**Films with (110) faces: surface energy and mean nearest-neighbour distance**

For 10 films with (110) faces I calculated the surface energy and mean nearest-neighbour distance with SevenNet-0, running the calculations in SevenNet. The table lists the results.

| crystal | crystal structure | film | surface energy (J/m²) | mean nearest-neighbour distance (Å) |
|---|---|---|---|---|
| LiMgSn(110) | half-Heusler | 4.5 Å | 0.39 | 2.8380 |
| ZrPtGe(110) | half-Heusler | 10.8 Å | 1.29 | 2.6450 |
| Al2CoRu(110) | Heusler | 10.4 Å | 2.28 | 2.4884 |
| LiCl(110) | rock salt | 14.3 Å | 0.32 | 2.4637 |
| Co(110) | fcc | 12.4 Å | 2.27 | 2.4535 |
| MnNi(110) | CsCl type | 6.1 Å | 1.50 | 2.4367 |
| FeCo(110) | CsCl type | 5.9 Å | 2.10 | 2.4209 |
| HfNbC2(110) | P4/mmm | 4.5 Å | 1.49 | 2.1338 |
| Li2SiO3(110) | Cmc2_1 | 14.0 Å | 0.93 | 1.7230 |
| NbBO4(110) | I4_1/amd | 4.4 Å | 1.12 | 1.5866 |

Knowing the surface energy of a crystal in this table tells little about its mean nearest-neighbour distance. The mean nearest-neighbour distance ranges from 1.5866 Å for NbBO4(110) up to 2.8380 Å for LiMgSn(110).